Here are longitudinal speed of sound and elastic constant C33 for 9 crystals of four elements. The calculations used PET-OMAD-S and were carried out in UPET 0.3.1.

```
crystal             longitudinal speed of sound (km/s)  C33 (GPa)
TiAlWC (P-6m2)                                   6.094        305
Mg2Zn3Te3Se2 (R3m)                               3.845         82
Zn2SiSnBi4 (I-4)                                 3.005         58
Hf3Nb2CN4 (R-3m)                                 6.271        409
TaGeSnC (P3m1)                                   4.009        250
HfZnCu2Se4 (I-4)                                 3.740         83
Al3GaIn4N8 (P3m1)                                6.602        310
Al2Ga3BN6 (P3m1)                                 7.865        444
PdPt3SiGe3 (I4mm)                                4.206        322
```

The elastic constant C33 ranges from 58 GPa for Zn2SiSnBi4 to 444 GPa for Al2Ga3BN6. Crystals with a higher elastic constant C33 mostly have a higher longitudinal speed of sound as well. Compare Hf3Nb2CN4 with Al3GaIn4N8. The elastic constant C33 of Hf3Nb2CN4, 409 GPa, is higher than the 310 GPa of Al3GaIn4N8. The longitudinal speed of sound of Hf3Nb2CN4, 6.271 km/s, is lower than the 6.602 km/s of Al3GaIn4N8. This goes against the tendency. The 3 crystals that contain zinc have a mean elastic constant C33 of 74 GPa. The others have a mean of 340 GPa.